# Table of surface energy, density of states at the Fermi level, mean nearest-neighbour distance and work function for films with (001) faces

For 6 films with (001) faces, the surface energy, density of states at the Fermi level, mean nearest-neighbour distance and work function were calculated with PBEsol, using the unnamed code, and are collected in the table below.

| crystal | crystal structure | film | surface energy (J/m²) | DOS at the Fermi level (states/eV per atom) | mean nearest-neighbour distance (Å) | work function (eV) |
|---|---|---|---|---|---|---|
| BeInN(001) | Cmce | 10.1 Å | 1.628 | 0.1 | 1.84 | 4.431 |
| CoPdSi2(001) | P2_1 | 4.6 Å | 1.201 | 0.4 | 2.32 | 4.789 |
| Ti2N(001) | I4_1/amd | 8.8 Å | 2.158 | 0.5 | 2.04 | 3.622 |
| CoB(001) | Pnma | 7.8 Å | 3.602 | 0.7 | 1.90 | 5.185 |
| Co3Se4(001) | C2/m | 5.3 Å | 0.963 | 0.8 | 2.18 | 4.970 |
| Ni(001) | fcc | 8.7 Å | 2.673 | 1.7 | 2.41 | 5.071 |

Crystals with a larger work function tend to have a higher density of states at the Fermi level as well, though not without exception. An exception can be seen in BeInN(001) and Ti2N(001). With a work function of 4.431 eV against 3.622 eV, BeInN(001) has the larger work function, and still its density of states at the Fermi level is lower: 0.1 states/eV per atom against 0.5 states/eV per atom for Ti2N(001). Of the crystals in the table, Ni(001) has the highest density of states at the Fermi level (1.7 states/eV per atom) and BeInN(001) has the lowest density of states at the Fermi level (0.1 states/eV per atom).